# Calculated minimum direct gaps of crystals that contain lanthanum

Below are calculated minimum direct gaps for 9 crystals that contain lanthanum. The values come from revPBE calculations run in FLEUR. Structure relaxation was done separately, with PBE, before these calculations. No calculation is involved in the mean atomic mass. It is fixed by the formula.

```
crystal    structure  minimum direct gap (eV)  mean atomic mass (u)
NaLaZr2O6     P4/mmm                      3.4                    44
La2YAlO6        P3m1                      3.0                    49
LaNbO4         P-4m2                      2.1                    49
La2YScO6        P3m1                      3.4                    51
KLaSn2O6      P4/mmm                      1.8                    51
LaCl3         P6_3/m                      3.8                    61
KLaHf2O6       Fm-3m                      2.6                    63
KLaHf2O6      P4/mmm                      3.6                    63
LaTaO4         P-4m2                      2.8                    64
```

The mean atomic mass does not follow the minimum direct gap in any clear way. Of all entries, the minimum direct gap is largest for LaCl3, at 3.8 eV, and smallest for KLaSn2O6, at 1.8 eV. Some of the crystals exist only on paper. The calculations do not settle which can be made.